What follows is a table of lattice parameter a and elastic constant C44 for 12 crystals of space group P-43m that contain sulfur, computed with MACE 0.3.16 at the MACE-MPA-0 level.

```json
[
  {"crystal": "Ag4SO", "a (Å)": 5.1336, "C44 (GPa)": 7},
  {"crystal": "Cu3SbS4", "a (Å)": 5.4237, "C44 (GPa)": 25},
  {"crystal": "Cu3BiS4", "a (Å)": 5.4729, "C44 (GPa)": 15},
  {"crystal": "NbCu3S4", "a (Å)": 5.5487, "C44 (GPa)": 18},
  {"crystal": "ZnCd3S4", "a (Å)": 5.8177, "C44 (GPa)": 28},
  {"crystal": "TaAu3S4", "a (Å)": 5.8772, "C44 (GPa)": 3},
  {"crystal": "NaLi4Ag3S4", "a (Å)": 6.0811, "C44 (GPa)": 14},
  {"crystal": "NbAg3S4", "a (Å)": 6.1454, "C44 (GPa)": 7},
  {"crystal": "Li3NbS4", "a (Å)": 6.1488, "C44 (GPa)": 5},
  {"crystal": "K4SeS4", "a (Å)": 6.5914, "C44 (GPa)": 5},
  {"crystal": "Rb4VS4", "a (Å)": 6.6398, "C44 (GPa)": 2},
  {"crystal": "Rb4SeS4", "a (Å)": 6.8581, "C44 (GPa)": 6}
]
```

As a rule, though not without exceptions, the crystals whose lattice parameter a is larger are those whose elastic constant C44 is lower. Set against Ag4SO, ZnCd3S4 breaks the pattern: with 5.8177 Å its lattice parameter a is larger than the 5.1336 Å of Ag4SO, but with 28 GPa its elastic constant C44 is higher than the 7 GPa of Ag4SO. A further exception is Rb4SeS4, which has a larger lattice parameter a than TaAu3S4 (6.8581 Å against 5.8772 Å), yet its elastic constant C44, at 6 GPa, is higher than that of TaAu3S4, which is 3 GPa. Of all entries, ZnCd3S4 has the highest elastic constant C44, at 28 GPa, while Rb4VS4 has the lowest elastic constant C44, at 2 GPa.